**Point defects in crystals that contain gold, with calculated substitution energy and change in volume per atom**

The table below lists substitution energy and change in volume per atom for 18 point defects in crystals that contain gold, calculated with r2SCAN in the unnamed code.

```
crystal	crystal structure	defect	substitution energy (eV)	change in volume (%)
Au5Sn	R32	Mo-doped, cell of 24 atoms	1.7	-1.69
AuSb2	Pa-3	Pt-doped, cell of 24 atoms	-1.3	-1.26
AuSn	NiAs type	Be-doped, cell of 32 atoms	0.9	-1.15
In2CoAu2	P3m1	Cu-doped, cell of 30 atoms	0.4	-1.09
Ag3Au	I4/mmm	Cu-doped, cell of 32 atoms	0.7	-0.96
AgAu3	Cu3Au type	Cu-doped, cell of 32 atoms	0.2	-0.91
AuPt	WC type	Cu-doped, cell of 36 atoms	-0.5	-0.88
Al2Au	antifluorite	Cu-doped, cell of 48 atoms	0.9	-0.78
CaAl8Au4Si	P4mm	Pt-doped, cell of 28 atoms	-1.2	-0.51
Ba3Zn2Au2P4	P-3m1	Cu-doped, cell of 44 atoms	0.5	-0.44
Sc2Au2GeSn	P-4m2	Mn-doped, cell of 24 atoms	2.2	-0.36
Au	fcc	Na-doped, cell of 27 atoms	-0.9	0.04
Cd8Au5	I-43m	Ag-doped, cell of 26 atoms	0.2	0.09
LaAu	Cmcm	Ag-doped, −0.5% biaxial strain in the (001) plane, cell of 24 atoms	1.3	0.24
TiAu	P4/nmm	Cd-doped, cell of 32 atoms	0.8	0.43
SrAuSi3	I4mm	Cd-doped, +0.75% biaxial strain in the (001) plane, cell of 45 atoms	1.4	0.50
CuAuSn2	P-6m2	Pb-doped, cell of 32 atoms	0.1	0.73
ThAu	Cmcm	Ba-doped, cell of 24 atoms	0.6	2.31
```

Within this set, the substitution energy gives no clear indication of the change in volume per atom. The change in volume per atom ranges from −1.69 % for Mo-doped Au5Sn to 2.31 % for Ba-doped ThAu.

Energies are stated for neutral defects, where atoms are exchanged with the pure elements.